Computed mean nearest-neighbour distance, effective electron mass and formation energy of crystals of space group P222_1

The table lists mean nearest-neighbour distance, effective electron mass and formation energy for 12 crystals of space group P222_1. We compute every value with r2SCAN, running VASP. We cannot tell from calculations of this kind whether each crystal here can actually be made, and some are known only on paper.

| crystal | mean nearest-neighbour distance (Å) | electron mass (mₑ) | formation energy (eV/atom) |
|---|---|---|---|
| HfSi2GeO8 | 1.807 | 0.46 | -2.7441 |
| GeSnS4 | 2.285 | 0.47 | -0.4141 |
| TiSnS4 | 2.319 | 0.90 | -0.8368 |
| Ga2AgAuS4 | 2.325 | 0.18 | -0.5478 |
| AlGaAg2S4 | 2.339 | 0.22 | -0.7802 |
| ScInCu2S4 | 2.350 | 0.33 | -0.9969 |
| ScInAu2S4 | 2.369 | 1.07 | -0.7948 |
| Mg4HfTiS8 | 2.442 | 1.31 | -1.6427 |
| ScInAg2S4 | 2.483 | 0.33 | -0.9363 |
| MgCdGe2As4 | 2.489 | 0.06 | -0.2584 |
| CaMgPb2P4 | 2.627 | 0.16 | -0.2624 |
| AlInAg2Te4 | 2.720 | 0.11 | -0.4051 |

Formation energy and effective electron mass tend to pull in opposite directions here: a higher formation energy usually comes with a smaller effective electron mass. Take ScInAu2S4 and HfSi2GeO8. The formation energy of ScInAu2S4 is higher, -0.7948 eV/atom against -2.7441 eV/atom, but its effective electron mass, 1.07 mₑ, is larger than that of HfSi2GeO8, 0.46 mₑ.

AlGaAg2S4 and ScInAu2S4 have almost the same formation energy, -0.7802 eV/atom and -0.7948 eV/atom, but their effective electron mass differs clearly: 0.22 mₑ against 1.07 mₑ. Of all these crystals, HfSi2GeO8 shows the lowest formation energy at -2.7441 eV/atom, while MgCdGe2As4 reaches -0.2584 eV/atom, the highest formation energy here.